# Calculated density of states near the Fermi level and volume per atom for crystals that contain cadmium

This table reports calculated density of states near the Fermi level and volume per atom for 9 crystals that contain cadmium. The calculations used PBEsol in VASP 6.6.1. The mean atomic mass follows from the formula alone and was not calculated.

| crystal | structure | mean atomic mass (u) | DOS within 0.2 eV of the Fermi level (states/eV per atom) | volume per atom (Å³) |
|---|---|---|---|---|
| KLaCd4 | F-43m | 104.61 | 0.750 | 25.988 |
| LaCdGe | P6_3mc | 107.98 | 0.805 | 24.710 |
| EuCd2P2 | P-3m1 | 87.75 | 0.436 | 22.021 |
| CdSnAsN | R3m | 80.01 | 0.463 | 20.966 |
| MgCdAuSn | F-43m | 113.10 | 0.471 | 20.720 |
| Cd4Ag5 | I4/mmm | 109.89 | 0.276 | 18.080 |
| ZnCdSi | Fmmm | 68.62 | 0.432 | 17.605 |
| CdCoNiGe | P4mm | 75.67 | 0.572 | 13.186 |
| ZnCdO2 | Pmmn | 52.45 | 0.129 | 11.409 |

- The volume per atom of KLaCd4, 25.988 Å³, is the largest volume per atom in the set. At the other end lies ZnCdO2, with 11.409 Å³.
- In most cases, the volume per atom is larger where the density of states near the Fermi level is higher.
- CdCoNiGe and EuCd2P2 depart from this tendency. CdCoNiGe has the higher density of states near the Fermi level (0.572 states/eV per atom against 0.436 states/eV per atom), yet its volume per atom (13.186 Å³) is smaller than that of EuCd2P2 (22.021 Å³).